Each of the 21 crystals of four elements in the table has been treated with PET-OMat-S in UPET, and the maximum zone-centre phonon frequency without LO shift and longitudinal speed of sound given there are the results of these calculations.

| crystal | structure | max. phonon at Γ, no LO shift (cm⁻¹) | longitudinal speed of sound (km/s) |
|---|---|---|---|
| TaWCN | Pmm2 | 689.7 | 6.778 |
| Ru2Sb2TeS | P2_1 | 348.4 | 5.174 |
| Zr2HfWSi4 | Pm | 406.0 | 5.918 |
| Hf2Ti3C2N3 | R3m | 687.5 | 7.371 |
| CoNi3Si3Ge | Pm | 401.4 | 6.197 |
| ZrCo2WO8 | Amm2 | 890.8 | 3.954 |
| AlInB2N4 | Pm | 1134.7 | 8.015 |
| Fe9CoPdPt | Pm | 277.4 | 5.016 |
| Al2GaSb2As | Imm2 | 335.3 | 4.588 |
| KBaTi2O6 | Fm-3m | 715.1 | 7.540 |
| ScIn2Cu3O6 | C2/m | 642.6 | 5.707 |
| Y3V3Tl2C2 | P-4m2 | 609.4 | 4.562 |
| Cu3Ag7Pd2Sn4 | Pm | 170.2 | 3.434 |
| Al4CoAs4Se | R3m | 363.2 | 5.106 |
| Cd4Te2SeS | P3m1 | 251.3 | 3.344 |
| BaYSiH | P-6m2 | 679.4 | 4.007 |
| LaAlAu3Ge | P2/m | 282.4 | 3.402 |
| TiMnAlPt | F-43m | 316.4 | 5.789 |
| Mg7PbTe2Se6 | Amm2 | 293.9 | 3.691 |
| In2NiCu2Ag3 | Amm2 | 188.6 | 3.765 |
| Ti5Nb2NiSi8 | Pm | 440.0 | 6.445 |

- Within this set, AlInB2N4 shows the highest longitudinal speed of sound and Cd4Te2SeS the lowest.
- Crystals with a higher maximum zone-centre phonon frequency without LO shift tend to have a higher longitudinal speed of sound as well.
- A comparison of ZrCo2WO8 with CoNi3Si3Ge runs the other way. With 890.8 cm⁻¹ against 401.4 cm⁻¹, the maximum zone-centre phonon frequency without LO shift of ZrCo2WO8 is higher, while its longitudinal speed of sound, 3.954 km/s against 6.197 km/s, is lower.
- The 3 crystals that contain nitrogen have a mean longitudinal speed of sound of 7.388 km/s, compared with 4.869 km/s for the rest.
- Despite an almost equal maximum zone-centre phonon frequency without LO shift, 687.5 cm⁻¹ for Hf2Ti3C2N3 and 679.4 cm⁻¹ for BaYSiH, the two crystals show a distinctly different longitudinal speed of sound: 7.371 km/s and 4.007 km/s, respectively.